## Band gap and surface energy for a set of films that contain indium

Using GPAW at the PBE level, we obtained the band gap and surface energy of 9 films that contain indium, as listed below.

\begin{tabular}{lrrrr}
\hline
crystal & crystal structure & film & band gap (eV) & surface energy (J/m²) \\
\hline
InAgSe2(110) & I-42d & 4.4 Å & 1.774 & 0.22 \\
Ba2InBi(110) & Amm2 & 5.4 Å & 0.000 & 0.39 \\
InAu3(100) & Pmmn & 4.8 Å & 0.000 & 0.56 \\
ZnInNiSb(11-20) & P3m1 & 8.5 Å & 0.000 & 0.76 \\
In3Sb2P(100) & I-4m2 & 6.8 Å & 0.216 & 0.42 \\
InAuPdPt(110) & Pmm2 & 9.5 Å & 0.000 & 0.86 \\
GaInS3(11-20) & R3c & 9.7 Å & 1.003 & 0.29 \\
GaInTe2(11-20) & R-3m & 8.6 Å & 0.150 & 0.22 \\
YInN2(100) & P4/nmm & 8.6 Å & 0.000 & 1.77 \\
\hline
\end{tabular}

A higher surface energy mostly goes together with a smaller band gap. For GaInS3(11-20) and GaInTe2(11-20), the trend does not hold: the surface energy is 0.29 J/m² for GaInS3(11-20) and 0.22 J/m² for GaInTe2(11-20), whereas the band gap is 1.003 eV and 0.150 eV, respectively, so the band gap of GaInS3(11-20) is larger.